# Density of states near the Fermi level and substitution energy in a set of titanium-doped crystals

For 13 titanium-doped crystals, the density of states near the Fermi level and substitution energy were calculated with PBEsol, using GPAW, and are listed in the table.

<table>
<tr><th>crystal</th><th>crystal structure</th><th>defect</th><th>DOS within 0.4 eV of the Fermi level (states/eV per atom)</th><th>substitution energy (eV)</th></tr>
<tr><td>InBP2</td><td>R3m</td><td>Ti-doped, cell of 28 atoms</td><td>0.247</td><td>-2.526</td></tr>
<tr><td>WMo2</td><td>I4/mmm</td><td>Ti-doped, cell of 27 atoms</td><td>0.560</td><td>-0.810</td></tr>
<tr><td>W4Mo</td><td>R-3m</td><td>Ti-doped, cell of 35 atoms</td><td>0.493</td><td>-0.779</td></tr>
<tr><td>TaNb3C4</td><td>Pmm2</td><td>Ti-doped, cell of 32 atoms</td><td>0.244</td><td>-0.270</td></tr>
<tr><td>ZrMoN2</td><td>P-6m2</td><td>Ti-doped, cell of 36 atoms</td><td>0.532</td><td>-0.154</td></tr>
<tr><td>HfNbN2</td><td>P-6m2</td><td>Ti-doped, cell of 36 atoms</td><td>0.359</td><td>-0.073</td></tr>
<tr><td>Ta3WMo3</td><td>R3m</td><td>Ti-doped, −2.25% biaxial strain in the (0001) plane, cell of 28 atoms</td><td>0.529</td><td>-0.036</td></tr>
<tr><td>AlRe2</td><td>I4/mmm</td><td>Ti-doped, cell of 27 atoms</td><td>0.442</td><td>-0.029</td></tr>
<tr><td>ZrFe2</td><td>I4_1/amd</td><td>Ti-doped, −1.5% biaxial strain in the (001) plane, cell of 24 atoms</td><td>1.000</td><td>-0.017</td></tr>
<tr><td>Hf3Ge2</td><td>P4/mbm</td><td>Ti-doped, cell of 30 atoms</td><td>0.649</td><td>0.175</td></tr>
<tr><td>Lu2Al8Co</td><td>P4/mmm</td><td>Ti-doped, cell of 33 atoms</td><td>0.326</td><td>0.340</td></tr>
<tr><td>ZrHfN2</td><td>P-3m1</td><td>Ti-doped, cell of 32 atoms</td><td>0.268</td><td>0.433</td></tr>
<tr><td>ZrC</td><td>rock salt</td><td>Ti-doped, cell of 32 atoms</td><td>0.158</td><td>0.589</td></tr>
</table>

In this table, the substitution energy and the density of states near the Fermi level show no clear relation to each other. Among these crystals, Ti-doped ZrFe2 has the highest density of states near the Fermi level (1.000 states/eV per atom) and Ti-doped ZrC the lowest (0.158 states/eV per atom). Defect energies are given for neutral defects, with atoms exchanged with the pure elements.